Calculated values only: elastic constant C13, Young's modulus and elastic constant C12 of 9 crystals that contain oxygen, obtained with SIESTA at the vdW-DF-C09 level.

\begin{tabular}{lrrr}
\hline
crystal & C13 (GPa) & Young's modulus (GPa) & C12 (GPa) \\
\hline
HfTiPb2O6 (P4/mmm) & 107.76 & 249.39 & 135.32 \\
Sr2SiO4 (I4/mmm) & 87.17 & 216.75 & 91.48 \\
ScAlBi2O6 (R3) & 108.82 & 150.02 & 145.48 \\
Ba2CaWO6 (I4/m) & 73.31 & 135.30 & 82.72 \\
HfO2 (I4\_1/amd) & 144.06 & 128.34 & 102.21 \\
NiH2O2 (P-3m1) & 45.81 & 125.19 & 84.46 \\
LaScO3 (P-6m2) & 49.17 & 95.66 & 106.18 \\
CdH2O2 (P-3m1) & 34.02 & 72.56 & 67.26 \\
SnPbO2 (P4/nmm) & 17.57 & 45.47 & 73.85 \\
\hline
\end{tabular}

Crystals with a higher elastic constant C13 mostly have a higher Young's modulus as well, though not in every case. Not every pair fits. HfO2 has 144.06 GPa for the elastic constant C13 and Sr2SiO4 has 87.17 GPa, but the Young's modulus of HfO2 (128.34 GPa) is lower than that of Sr2SiO4 (216.75 GPa).